# Point defects in crystals that contain nitrogen: outward shift of the neighbours and density of states near the Fermi level

Below are the outward shift of the neighbours and density of states near the Fermi level of 7 point defects in crystals that contain nitrogen, all computed with PBEsol using Quantum ESPRESSO.

| crystal | crystal structure | defect | mean outward shift of neighbours (Å) | DOS within 0.4 eV of the Fermi level (states/eV per atom) |
|---|---|---|---|---|
| Nb4CN3 | Fmm2 | Nb vacancy (next to 2 C and 4 N), cell of 23 atoms | 0.11 | 0.329 |
| Zr3Hf2N5 | C2/m | N vacancy (site 3 of 3), cell of 29 atoms | 0.05 | 0.336 |
| NbN | WC type | N vacancy, cell of 35 atoms | 0.01 | 0.237 |
| InN | I4/mmm | In vacancy, −2.4% biaxial strain in the (001) plane, cell of 31 atoms | 0.14 | 0.419 |
| Hf2TiN3 | P-3m1 | Hf-on-Ti antisite, cell of 24 atoms | 0.03 | 0.324 |
| ZrTi2N3 | I4/mmm | N vacancy (next to 2 Ti and 4 Zr), cell of 29 atoms | 0.04 | 0.414 |
| Hf2Ti2NbN5 | Cm | Ti vacancy (site 2 of 2), cell of 29 atoms | 0.09 | 0.328 |

The outward shift of the neighbours ranges from 0.01 Å for the N vacancy in NbN to 0.14 Å for the In vacancy in InN. A larger outward shift of the neighbours tends to go with a higher density of states near the Fermi level. The Nb vacancy in Nb4CN3 goes against this: its outward shift of the neighbours is larger than that of the N vacancy in ZrTi2N3 (0.11 Å against 0.04 Å), yet its density of states near the Fermi level is lower (0.329 states/eV per atom against 0.414 states/eV per atom).